**Table of density, band gap and volume per atom, crystals that contain oxygen**

Calculations with PBEsol in VASP 6.6.1 were carried out for 7 crystals that contain oxygen. The table gives the resulting density, band gap and volume per atom. Unlike the other columns, the mean atomic mass is not obtained from the calculations but from the composition.

\begin{tabular}{lrrrrr}
\hline
crystal & structure & mean atomic mass (u) & density (g/cm³) & band gap (eV) & volume per atom (Å³) \\
\hline
ZrSiO4 & P2/c & 31 & 4.5 & 3.417 & 11.21 \\
Mg2HfTiO6 & Pmm2 & 37 & 4.8 & 2.591 & 12.87 \\
InCu7O4 & P2/m & 52 & 6.2 & 0.000 & 13.83 \\
InCuO & C2/m & 65 & 6.5 & 0.000 & 16.51 \\
Mg3Hf2O7 & Cmc2\_1 & 45 & 6.7 & 4.472 & 11.15 \\
NaLiBi2O6 & R32 & 54 & 7.1 & 0.551 & 12.76 \\
SrBiNO2 & I4/mcm & 69 & 7.7 & 0.000 & 14.87 \\
\hline
\end{tabular}

There is a general tendency for the mean atomic mass to be higher in crystals whose density is higher. Comparing Mg3Hf2O7 with InCu7O4 gives a counterexample. The density is higher for Mg3Hf2O7 (6.7 g/cm³ against 6.2 g/cm³), while the mean atomic mass is lower (45 u against 52 u). Although the atoms of InCu7O4 are heavier, it is the less dense of the two because they occupy more room: the volume per atom is 13.83 Å³ for InCu7O4 against 11.15 Å³ for Mg3Hf2O7. Of the crystals in the table, SrBiNO2 has the highest density (7.7 g/cm³) and ZrSiO4 the lowest (4.5 g/cm³).